In the table, 8 films that contain nickel are listed together with their density of states near the Fermi level and work function, obtained from LDA calculations performed in CP2K. The crystal structures used here had previously been relaxed with PBE.

```json
[
  {"crystal": "Co2NiSi6(100)", "crystal structure": "I4/mmm", "film": "5.7 Å", "DOS within 0.2 eV of the Fermi level (states/eV per atom)": 0.5, "work function (eV)": 5.048},
  {"crystal": "NiCuAgSn(100)", "crystal structure": "Pmn2_1", "film": "4.5 Å", "DOS within 0.2 eV of the Fermi level (states/eV per atom)": 0.6, "work function (eV)": 4.664},
  {"crystal": "In2Ni3Sb2(010)", "crystal structure": "Cm", "film": "8.1 Å", "DOS within 0.2 eV of the Fermi level (states/eV per atom)": 0.6, "work function (eV)": 4.648},
  {"crystal": "In3NiAg(11-20)", "crystal structure": "P3m1", "film": "4.6 Å", "DOS within 0.2 eV of the Fermi level (states/eV per atom)": 0.6, "work function (eV)": 4.407},
  {"crystal": "CoNiSiGe(100)", "crystal structure": "P2_1", "film": "4.6 Å", "DOS within 0.2 eV of the Fermi level (states/eV per atom)": 0.6, "work function (eV)": 4.868},
  {"crystal": "Ni3Sn4(001)", "crystal structure": "C2/m", "film": "5.1 Å", "DOS within 0.2 eV of the Fermi level (states/eV per atom)": 0.8, "work function (eV)": 4.588},
  {"crystal": "CoNiSi2(010)", "crystal structure": "Pmc2_1", "film": "5.8 Å", "DOS within 0.2 eV of the Fermi level (states/eV per atom)": 0.8, "work function (eV)": 4.331},
  {"crystal": "ZrNi(010)", "crystal structure": "Cmcm", "film": "20.0 Å", "DOS within 0.2 eV of the Fermi level (states/eV per atom)": 0.9, "work function (eV)": 3.858}
]
```

The work functions range from 3.858 eV for ZrNi(010) to 5.048 eV for Co2NiSi6(100). The work functions roughly run against the densities of states near the Fermi level, with the smaller work functions found mostly among the crystals of higher density of states near the Fermi level. This does not hold for Ni3Sn4(001) compared with In3NiAg(11-20). With a higher density of states near the Fermi level, 0.8 states/eV per atom versus 0.6 states/eV per atom, Ni3Sn4(001) nonetheless has a larger work function, 4.588 eV versus 4.407 eV.